### Formation energy and net spin moment per atom of crystals of space group Cc, a worked exercise

The table below lists the formation energy and net spin moment per atom of 9 crystals of space group Cc, all calculated with PBE+U in VASP 6.6.1.

```
crystal,formation energy (eV/atom),net moment per atom (μB)
CaV2GeO6,-2.574,0.400
Li4CoO3,-1.882,0.375
Sr2MnOF6,-3.428,0.300
Ca2CrOF6,-3.463,0.200
Ca2VOF6,-3.635,0.100
Sr2VOF6,-3.683,0.100
Ba2VOF6,-3.717,0.100
Fe2Ag2B2O7,-1.752,0.000
Li2NbV3O8,-2.664,0.000
```

Setting the formation energy against the net spin moment per atom, we find no consistent pattern in these crystals.